The table lists 8 point defects in crystals that contain hafnium together with their defect formation energy and density of states near the Fermi level. All values were calculated with r2SCAN in the unnamed plane-wave code.

| crystal | crystal structure | defect | defect formation energy (eV) | DOS within 0.4 eV of the Fermi level (states/eV per atom) |
|---|---|---|---|---|
| ZrHf3Nb4N8 | P-6m2 | Zr-on-Hf antisite, cell of 32 atoms | −0.105 | 0.36 |
| Hf3ZnN | Cmcm | Zn interstitial, cell of 31 atoms | 3.082 | 0.50 |
| Hf2Au | I4/mmm | H interstitial, −0.75% biaxial strain in the (001) plane, cell of 28 atoms | −0.459 | 0.44 |
| Hf3GaC | Cmcm | Hf interstitial, cell of 31 atoms | 5.823 | 0.47 |
| CaMgHf2P4 | P4/mmm | Ca interstitial, cell of 33 atoms | 0.915 | 0.16 |
| Hf2Cu | I4/mmm | H interstitial, −0.8% biaxial strain in the (001) plane, cell of 28 atoms | −0.460 | 0.50 |
| HfTaC2 | R-3m | H interstitial, cell of 29 atoms | 1.658 | 0.25 |
| HfTiSi4 | F222 | Si vacancy (10-fold site), cell of 35 atoms | 2.289 | 0.38 |

The Hf interstitial in Hf3GaC has the highest defect formation energy in the table, 5.823 eV. At the other end, the H interstitial in Hf2Cu has the lowest defect formation energy, −0.460 eV. Knowing the defect formation energy of a crystal here tells us little about its density of states near the Fermi level. The two are not clearly related.